**Calculated Young's modulus and bulk modulus of crystals that contain phosphorus**

Listed here are 10 crystals that contain phosphorus with their Young's modulus and bulk modulus. The values were calculated with SevenNet-0, using SevenNet 0.13.0.

```
crystal     structure  Young's modulus (GPa)  bulk modulus (GPa)
In3As2P          Imm2                   51.4               46.29
Ga2In2SbP3         Pm                   53.9               50.55
Ga5Sb2AsP2         Cm                   57.9               53.90
CdGeP2          I-42d                   55.4               60.94
Al3SbAsP           Cm                   73.8               69.65
Li2Zn2PN          R3m                   45.3               70.22
AlGa2AsP2        P3m1                   81.8               74.03
AlGa4P2N3          Cm                   87.4               74.95
Al4AsP3            Cm                   90.8               86.02
Ta2NbP3          Amm2                  208.1              176.37
```

Crystals with a higher bulk modulus tend to have a higher Young's modulus as well, although the relation is not strict. One exception is Li2Zn2PN: its bulk modulus of 70.22 GPa is higher than the 53.90 GPa of Ga5Sb2AsP2, but its Young's modulus, 45.3 GPa, is lower than that of Ga5Sb2AsP2, 57.9 GPa. The bulk modulus ranges from 46.29 GPa for In3As2P to 176.37 GPa for Ta2NbP3.